Density, minimum direct gap and volume per atom across crystals that contain gallium

For this table we took 9 crystals that contain gallium and ran LAK calculations in VASP to get their density, minimum direct gap and volume per atom. Unlike the other columns, the mean atomic mass needed no calculation, since the formula fixed it.

| crystal | structure | density (g/cm³) | minimum direct gap (eV) | mean atomic mass (u) | volume per atom (Å³) |
|---|---|---|---|---|---|
| Ga3AlN4 | P-43m | 5.310 | 3.046 | 37 | 11.422 |
| Al2GaSb3 | P3m1 | 4.401 | 0.856 | 81 | 30.750 |
| GaInAs2 | R3m | 5.152 | 0.190 | 84 | 26.944 |
| LiGaO2 | P4/mmm | 5.290 | 1.993 | 27 | 8.527 |
| Al2GaAs3 | I-4m2 | 4.073 | 1.978 | 58 | 23.678 |
| Ga2In3As5 | I-4m2 | 5.181 | 0.376 | 86 | 27.515 |
| Al2GaInP4 | Pm | 3.387 | 2.083 | 45 | 22.208 |
| GaAl3N4 | P-43m | 3.969 | 4.417 | 26 | 10.810 |
| Al3GaAs2P2 | Pm | 3.392 | 2.204 | 45 | 22.177 |

There was a rough trend the other way round: a larger minimum direct gap tended to come with a lower mean atomic mass. One exception was Al3GaAs2P2 against LiGaO2. Al3GaAs2P2 had the larger minimum direct gap (2.204 eV against 1.993 eV), yet its mean atomic mass was higher, 45 u against 27 u. With almost equal minimum direct gaps (1.993 eV for LiGaO2, 1.978 eV for Al2GaAs3), the two still differed clearly in mean atomic mass, 27 u against 58 u.